## Crystals of space group C2/m compared by Young's modulus, minimum optical phonon frequency and density

For 8 crystals of space group C2/m, we calculated the Young's modulus, minimum optical phonon frequency and density with PBE, using the unnamed code, and collect the results here.

```
crystal,Young's modulus (GPa),min. optical phonon at Γ (cm⁻¹),density (g/cm³)
TiNbV2O8,254.3,-149.79,4.76
HfW3O8,308.8,-356.59,10.15
Ca4NbPS8,67.7,-442.60,2.82
Sc8P3I3,62.2,47.84,4.15
Hf2Mo5N7,258.6,-101.46,10.19
Sc3Ga2N5,292.9,38.19,5.25
Na2MnFeF6,51.0,60.13,3.56
Y6AlN7,257.0,-289.06,5.57
```

Of all entries, Hf2Mo5N7 has the highest density, at 10.19 g/cm³, and Ca4NbPS8 the lowest, at 2.82 g/cm³. Crystals with a higher Young's modulus tend to have a higher density as well. Compare HfW3O8 and Hf2Mo5N7: HfW3O8 has the higher Young's modulus, 308.8 GPa against 258.6 GPa, yet its density of 10.15 g/cm³ is lower than the 10.19 g/cm³ found for Hf2Mo5N7. TiNbV2O8 and Hf2Mo5N7 have nearly the same Young's modulus (254.3 GPa and 258.6 GPa) but clearly different densities (4.76 g/cm³ and 10.19 g/cm³). For the phonon table, negative values indicate imaginary frequencies, which tell us the structure is not stable in this arrangement.